### Band gaps calculated for crystals that contain chlorine

I calculated the band gaps of 9 crystals that contain chlorine with HSE06+D3(BJ), using VASP, and collected the results in the following table. The atomic positions and cell shapes came from an earlier relaxation with r2SCAN+D3(BJ). The mean atomic mass was not calculated in the runs. It was worked out from the chemical formula.

| crystal | structure | mean atomic mass (u) | band gap (eV) |
|---|---|---|---|
| H6C12S4N2Cl2O | P-1 | 14.6 | 0.000 |
| CuH4Cl2O2 | Pmna | 18.9 | 3.360 |
| C5Cl4 | P2_1/c | 22.4 | 2.966 |
| PCl5 | P4/nmm | 34.7 | 2.563 |
| Na2La2NCl5 | I4/mmm | 51.5 | 0.542 |
| Na2La2AsCl5 | I4/mmm | 57.6 | 0.527 |
| Na2La2SbCl5 | I4/mmm | 62.3 | 0.477 |
| Na2La2BiCl5 | I4/mmm | 71.0 | 0.464 |
| AuCl3 | P2_1/c | 75.8 | 2.370 |

Sorting the crystals by band gap did not bring them into any recognisable order of mean atomic mass. The band gap decreased steadily along the series Na2La2AsCl5 0.527 eV, Na2La2SbCl5 0.477 eV, Na2La2BiCl5 0.464 eV, in which one element moved down its group.